Calculated minimum direct gaps of crystals of space group Cm

Below are calculated values for 14 crystals of space group Cm. The table gives the minimum direct gaps, computed with PBEsol in Quantum ESPRESSO 7.5. The mean atomic mass column is not computed. It is fixed by the chemical formula.

```
crystal      mean atomic mass (u)  minimum direct gap (eV)
Cs2IBrO6                     56.9                     3.08
Zn2Be2Te3S                   70.5                     1.24
Ga3AsP2                      57.7                     1.23
YAl2Ga2InN6                  40.1                     1.70
Al2GaN3                      27.6                     3.27
Y2AlGaAs4                    71.8                     0.60
Ge3SnTe4                    105.9                     0.25
Ga3In3Sb2P4                  76.8                     0.16
Al3SbAsP                     51.4                     0.78
GaB3P4                       28.3                     0.65
Mg3Zn5O8                     33.0                     1.48
Sc2TiSiO7                    25.3                     4.18
Sc2Al3Ga2N7                  29.2                     2.46
Al4As3P                      45.5                     1.68
```

Crystals with a higher mean atomic mass mostly have a smaller minimum direct gap. An exception to the trend: Cs2IBrO6 has a higher mean atomic mass than GaB3P4 (56.9 u against 28.3 u), but a larger minimum direct gap (3.08 eV against 0.65 eV).

A similar mean atomic mass does not mean a similar minimum direct gap. Cs2IBrO6 has 56.9 u and Ga3AsP2 has 57.7 u, but their minimum direct gaps are 3.08 eV and 1.23 eV. Of all crystals in the table, Sc2TiSiO7 has the largest minimum direct gap and Ga3In3Sb2P4 the smallest.